## Table of defect formation energy, maximum shift of a host atom and outward shift of the neighbours for point defects in crystals that contain titanium

I calculated the defect formation energy, maximum shift of a host atom and outward shift of the neighbours of 10 point defects in crystals that contain titanium with PBEsol, using the unnamed plane-wave code, and put the results in the table below.

<table>
<tr><th>crystal</th><th>crystal structure</th><th>defect</th><th>defect formation energy (eV)</th><th>max. shift of a host atom (Å)</th><th>mean outward shift of neighbours (Å)</th></tr>
<tr><td>Ti2MnCdO6</td><td>Pc</td><td>Ti-on-Cd antisite, cell of 40 atoms</td><td>−2.9</td><td>0.37</td><td>−0.200</td></tr>
<tr><td>TiO2</td><td>I4_1/amd</td><td>O vacancy, cell of 29 atoms</td><td>5.0</td><td>0.22</td><td>0.212</td></tr>
<tr><td>BaSr2Ti3O9</td><td>P-3m1</td><td>O vacancy (site 1 of 2), cell of 29 atoms</td><td>5.3</td><td>0.18</td><td>0.152</td></tr>
<tr><td>Sr2TiO4</td><td>Immm</td><td>O vacancy (site 3 of 3), −0.75% biaxial strain in the (100) plane, cell of 34 atoms</td><td>5.8</td><td>0.14</td><td>0.063</td></tr>
<tr><td>TiCo6Mo</td><td>P-6m2</td><td>Co vacancy (site 1 of 2), cell of 23 atoms</td><td>2.2</td><td>0.10</td><td>−0.014</td></tr>
<tr><td>Ti5Al2C3</td><td>R-3m</td><td>C vacancy (site 1 of 2), cell of 39 atoms</td><td>2.4</td><td>0.06</td><td>0.062</td></tr>
<tr><td>TiTaRu2</td><td>P4/mmm</td><td>Ta-on-Ru antisite, cell of 32 atoms</td><td>0.4</td><td>0.05</td><td>0.018</td></tr>
<tr><td>Hf3TiC4</td><td>C2/m</td><td>Hf-on-Ti antisite, cell of 32 atoms</td><td>−0.3</td><td>0.04</td><td>0.042</td></tr>
<tr><td>TiAlRu2</td><td>P4/mmm</td><td>Ru vacancy, cell of 31 atoms</td><td>2.4</td><td>0.04</td><td>−0.025</td></tr>
<tr><td>Ti4C3N</td><td>Pm-3m</td><td>N-on-C antisite, cell of 32 atoms</td><td>−2.1</td><td>0.01</td><td>0.003</td></tr>
</table>

In general, the outward shift of the neighbours and the defect formation energy go up together here. Where the outward shift of the neighbours is larger, the defect formation energy tends to be higher too. One case that doesn't fit is the Hf-on-Ti antisite in Hf3TiC4 compared with the Ru vacancy in TiAlRu2. The outward shift of the neighbours of the Hf-on-Ti antisite in Hf3TiC4 is 0.042 Å and that of the Ru vacancy in TiAlRu2 is −0.025 Å, but the defect formation energy of the Hf-on-Ti antisite in Hf3TiC4 (−0.3 eV) is lower than the 2.4 eV of the Ru vacancy in TiAlRu2. The defects are neutral, and their energies refer to atoms exchanged with the pure elements.